**Computed minimum direct gaps across crystals of space group C222**

Calculations with HSE06 in VASP 6.6.1 give the minimum direct gaps of 9 crystals of space group C222, collected in the table below. Structural relaxation was done beforehand, with PBEsol. The column for mean atomic mass is the exception here: it is read off the formula, not computed.

```json
[
  {"crystal": "Zr2HfTiS8", "mean atomic mass (u)": 55.4, "minimum direct gap (eV)": 0.659},
  {"crystal": "Cr2WSi6", "mean atomic mass (u)": 50.7, "minimum direct gap (eV)": 1.365},
  {"crystal": "HfTi3O8", "mean atomic mass (u)": 37.5, "minimum direct gap (eV)": 3.770},
  {"crystal": "Hf3TiO8", "mean atomic mass (u)": 59.3, "minimum direct gap (eV)": 4.703},
  {"crystal": "Si2SnO6", "mean atomic mass (u)": 30.1, "minimum direct gap (eV)": 5.130},
  {"crystal": "Ti2GeO6", "mean atomic mass (u)": 29.4, "minimum direct gap (eV)": 5.381},
  {"crystal": "Zr3HfO8", "mean atomic mass (u)": 48.3, "minimum direct gap (eV)": 5.728},
  {"crystal": "TiGe2O6", "mean atomic mass (u)": 32.1, "minimum direct gap (eV)": 6.003},
  {"crystal": "TiSi2O6", "mean atomic mass (u)": 22.2, "minimum direct gap (eV)": 6.057}
]
```

Looking at minimum direct gap alone, TiSi2O6 leads with 6.057 eV, and Zr2HfTiS8 trails with 0.659 eV. By and large, the higher the mean atomic mass, the smaller the minimum direct gap. The tendency has exceptions, among them Hf3TiO8 and Cr2WSi6. Although the mean atomic mass of Hf3TiO8 is higher, at 59.3 u against 50.7 u, its minimum direct gap is larger: 4.703 eV against 1.365 eV. The comparison of Zr3HfO8 with Si2SnO6 runs against the trend as well. Although Zr3HfO8 has the higher mean atomic mass (48.3 u versus 30.1 u), the minimum direct gap of Zr3HfO8, at 5.728 eV, is larger than the 5.130 eV found for Si2SnO6.